Using SevenNet 0.13.0 with SevenNet-0, the mean nearest-neighbour distance and formation energy were calculated for 12 crystals of space group Imm2, and the results are collected below. The mean atomic mass column follows from the formulas and is not an outcome of the calculations.

| crystal | mean nearest-neighbour distance (Å) | mean atomic mass (u) | formation energy (eV/atom) |
|---|---|---|---|
| BaAl2SnO6 | 2.0035 | 40.6 | -2.40 |
| BaZrAl2O6 | 2.0057 | 37.9 | -2.93 |
| CaTi2PbO6 | 2.0267 | 43.9 | -2.74 |
| HfTiTaN3 | 2.1918 | 74.9 | -1.55 |
| TaWC2 | 2.2375 | 97.2 | -0.18 |
| NbVAsP | 2.5019 | 62.4 | -0.65 |
| Nb3AsP2 | 2.5438 | 69.3 | -0.84 |
| TaNb5As2P4 | 2.5521 | 76.6 | -0.83 |
| Nb2PbS | 2.5715 | 106.3 | -0.30 |
| GaIn4As5 | 2.6065 | 90.4 | -0.25 |
| In3As2P | 2.6094 | 87.5 | -0.22 |
| SrLaBi | 3.3944 | 145.2 | -0.71 |

In terms of mean nearest-neighbour distance, SrLaBi (3.3944 Å) and BaAl2SnO6 (2.0035 Å) mark the two ends of the range. As a rule, though not without exception, the crystals with a higher mean atomic mass also show a larger mean nearest-neighbour distance. The tendency does not hold for TaWC2 and TaNb5As2P4. Although TaWC2 has a higher mean atomic mass (97.2 u, against 76.6 u for TaNb5As2P4), its mean nearest-neighbour distance of 2.2375 Å is smaller than the 2.5521 Å of TaNb5As2P4.